## Computed ionisation energy, band gap and electron affinity of films with (100) faces

The following data cover 14 films with (100) faces. For each, the table gives the ionisation energy, band gap and electron affinity, calculated with HSE06@PBE in GPAW. Before these calculations, the structures had been relaxed with another method, r2SCAN.

| crystal | crystal structure | film | ionisation energy (eV) | band gap (eV) | electron affinity (eV) |
|---|---|---|---|---|---|
| CdHgS2(100) | Pmn2_1 | 12.7 Å | 6.3 | 1.915 | 4.4 |
| AlGa2Sb3(100) | I-4m2 | 6.6 Å | 5.0 | 0.646 | 4.4 |
| B3P2N(100) | Imm2 | 9.0 Å | 6.1 | 1.976 | 4.2 |
| Zn4TeSe2S(100) | I-42m | 11.4 Å | 5.1 | 1.392 | 3.7 |
| SiGe3(100) | C2/m | 13.0 Å, H-capped | 4.7 | 1.364 | 3.4 |
| RbKS3(100) | Cmc2_1 | 14.7 Å | 5.3 | 2.413 | 2.9 |
| ZrSe2(100) | Pca2_1 | 10.0 Å | 4.6 | 1.736 | 2.8 |
| LaHS(100) | P4/nmm | 16.3 Å | 4.2 | 1.423 | 2.7 |
| CO2(100) | P4_12_12 | 8.1 Å | 9.6 | 6.887 | 2.7 |
| HfO2(100) | Pca2_1 | 5.2 Å | 8.6 | 5.936 | 2.7 |
| Si3Ge(100) | Pmn2_1 | 3.9 Å, H-capped | 6.0 | 3.672 | 2.3 |
| Al2O3(100) | C2/m | 17.4 Å | 8.1 | 6.233 | 1.9 |
| BaH2(100) | Pnma | 9.9 Å | 5.4 | 3.792 | 1.7 |
| YOF(100) | P4/nmm | 5.7 Å | 5.9 | 4.791 | 1.1 |

As a rule, crystals with a larger band gap have a smaller electron affinity, though the tendency is not strict. CO2(100) and BaH2(100) show an exception. The band gap is larger for CO2(100) (6.887 eV, against 3.792 eV for BaH2(100)), yet the electron affinity of CO2(100) is larger: 2.7 eV against 1.7 eV. Averaged over the 4 crystals that contain oxygen, the electron affinity is 2.1 eV, compared with 3.2 eV for the rest.